Here you find 9 point defects in crystals that contain sulfur with their substitution energy and density of states near the Fermi level, each calculated with PBE+D3(BJ) in GPAW.

| crystal | crystal structure | defect | substitution energy (eV) | DOS within 0.4 eV of the Fermi level (states/eV per atom) |
|---|---|---|---|---|
| TiS2 | CdI2 type | Sb-doped, +1.5% biaxial strain in the (0001) plane, cell of 27 atoms | 1.988 | 0.38 |
| TaS2 | CdI2 type | P-doped, cell of 27 atoms | 1.427 | 0.43 |
| SnTeS | P3m1 | As-doped, cell of 24 atoms | 1.074 | 0.40 |
| NbWSeS3 | P3m1 | Br-doped, cell of 24 atoms | 0.748 | 0.31 |
| Re2SeS3 | Pm | Bi-doped, cell of 24 atoms | 0.625 | 0.31 |
| VWS4 | P-6m2 | Cr-doped, cell of 24 atoms | 0.594 | 0.30 |
| Sc2CuSeS3 | P-6m2 | Br-doped, cell of 28 atoms | 0.409 | 0.42 |
| ReSnS4 | P-6m2 | Se-doped, cell of 24 atoms | 0.180 | 0.35 |
| NbSeS | P-3m1 | Cl-doped, cell of 24 atoms | -1.053 | 0.62 |

Of all entries, Cl-doped NbSeS shows the highest density of states near the Fermi level (0.62 states/eV per atom) and Cr-doped VWS4 the lowest (0.30 states/eV per atom). Knowing the density of states near the Fermi level of a crystal here tells you little about its substitution energy. We treat the defects as neutral and take the pure elements as the source and sink for added or removed atoms.